Using UPET and PET-MAD-S 1.6, the elastic constant C44 and longitudinal speed of sound were calculated for 8 crystals of space group P4/nmm. The results are tabulated below.

| crystal | C44 (GPa) | longitudinal speed of sound (km/s) |
|---|---|---|
| ScInN2 | 138.15 | 7.373 |
| MoSiAs | 126.41 | 6.416 |
| HfSiS | 93.27 | 5.662 |
| NaMgP | 41.63 | 6.702 |
| NaMgSb | 24.44 | 4.158 |
| CaCdBiF | 21.91 | 3.264 |
| NaMgAs | 17.61 | 4.845 |
| NaMgBi | 17.42 | 3.239 |

The highest elastic constant C44 in the table belongs to ScInN2 (138.15 GPa), and the lowest to NaMgBi (17.42 GPa). Taken as a whole, the entries with a higher elastic constant C44 also show a higher longitudinal speed of sound in most cases. A case that does not fit is the comparison of MoSiAs (elastic constant C44 126.41 GPa, longitudinal speed of sound 6.416 km/s) with NaMgP (elastic constant C44 41.63 GPa, longitudinal speed of sound 6.702 km/s), where the higher elastic constant C44 is accompanied by a lower longitudinal speed of sound. A mean elastic constant C44 of 25.28 GPa is found for the 4 crystals that contain sodium, against 94.94 GPa for all other entries.